Consider the 11 films with (100) faces in the table below, whose mean nearest-neighbour distance and density of states near the Fermi level have been obtained from LDA calculations run in Quantum ESPRESSO.

<table>
<tr><th>crystal</th><th>crystal structure</th><th>film</th><th>mean nearest-neighbour distance (Å)</th><th>DOS within 0.2 eV of the Fermi level (states/eV per atom)</th></tr>
<tr><td>CrCoAs(100)</td><td>P4/nmm</td><td>7.0 Å</td><td>2.3410</td><td>0.937</td></tr>
<tr><td>YVAs4(100)</td><td>Pmn2_1</td><td>3.5 Å</td><td>2.5037</td><td>0.913</td></tr>
<tr><td>Ni3Mo(100)</td><td>Pmmn</td><td>8.3 Å</td><td>2.4346</td><td>0.864</td></tr>
<tr><td>YAg2(100)</td><td>I4/mmm</td><td>7.3 Å</td><td>2.8572</td><td>0.656</td></tr>
<tr><td>VO2(100)</td><td>–</td><td>11 Å, O at the surface</td><td>1.8253</td><td>0.645</td></tr>
<tr><td>V5Se2O8(100)</td><td>–</td><td>11 Å, Se at the surface</td><td>1.9003</td><td>0.616</td></tr>
<tr><td>WO2(100)</td><td>rutile</td><td>4.9 Å</td><td>1.9288</td><td>0.520</td></tr>
<tr><td>WMoN2(100)</td><td>Pnnm</td><td>9.8 Å</td><td>2.0979</td><td>0.472</td></tr>
<tr><td>HfTi5N6(100)</td><td>C2/m</td><td>9.0 Å</td><td>2.0375</td><td>0.352</td></tr>
<tr><td>Au(100)</td><td>I4/mmm</td><td>11.9 Å</td><td>2.7799</td><td>0.311</td></tr>
<tr><td>CaZnBeGe2(100)</td><td>P4/nmm</td><td>8.1 Å</td><td>2.4676</td><td>0.260</td></tr>
</table>

The density of states near the Fermi level is highest for CrCoAs(100), at 0.937 states/eV per atom, and lowest for CaZnBeGe2(100), at 0.260 states/eV per atom. Sorting the crystals by density of states near the Fermi level leaves the mean nearest-neighbour distance scattered, so within this table the two are not clearly related.